**Density and minimum optical phonon frequency of crystals that contain germanium**

The table below lists the density and minimum optical phonon frequency of 6 crystals that contain germanium. All values were calculated with rVV10 in VASP.

```
crystal	density (g/cm³)	min. optical phonon at Γ (cm⁻¹)
Si2GeSn (R3m)	4.0	60.5
Ge4Se3S (Pm)	4.8	32.8
Ge4TeSe2S (Pm)	4.9	20.6
Ge2Sb2Te5 (P-3m1)	6.0	-56.9
GeSnN2 (R-3m)	6.7	-148.2
HfGeN2 (R-3m)	8.8	-150.9
```

The density ranged from 4.0 g/cm³ for Si2GeSn to 8.8 g/cm³ for HfGeN2. Every crystal held the opposite place in the ranking by minimum optical phonon frequency to its place in the ranking by density. In the table of phonon frequencies, a negative value stood for an imaginary frequency, which meant that the structure was not stable in this form.